# Films with (001) faces: density of states near the Fermi level and surface energy

Collected here are 8 films with (001) faces together with their density of states near the Fermi level and surface energy, as calculated in GPAW with LDA.

| crystal | crystal structure | film | DOS within 0.2 eV of the Fermi level (states/eV per atom) | surface energy (J/m²) |
|---|---|---|---|---|
| MoO2(001) | P4_2/mnm | 4.0 Å | 0.28 | 1.92 |
| Al5Co2(001) | C2/m | 17.8 Å | 0.48 | 1.60 |
| YTiO3(001) | Pnma | 5.2 Å | 0.51 | 1.54 |
| WSiGe(001) | Cmcm | 11.5 Å | 0.61 | 2.30 |
| Nb2W3Mo2(001) | C2/m | 14.0 Å | 0.72 | 3.95 |
| MnSi(001) | P2_13 | 6.7 Å | 0.74 | 2.74 |
| AlRu(001) | P2_13 | 7.1 Å | 0.90 | 2.52 |
| W(001) | bcc | 7.9 Å | 1.19 | 4.46 |

The surface energy ranges from 1.54 J/m² for YTiO3(001) up to 4.46 J/m² for W(001). The density of states near the Fermi level and the surface energy largely go together: a higher density of states near the Fermi level usually comes with a higher surface energy.

One exception is YTiO3(001), which has a higher density of states near the Fermi level than MoO2(001) (0.51 states/eV per atom against 0.28 states/eV per atom) but a lower surface energy (1.54 J/m² against 1.92 J/m²). Averaged over the 3 crystals that contain tungsten, the surface energy comes to 3.57 J/m². For the remaining crystals the mean is 2.06 J/m².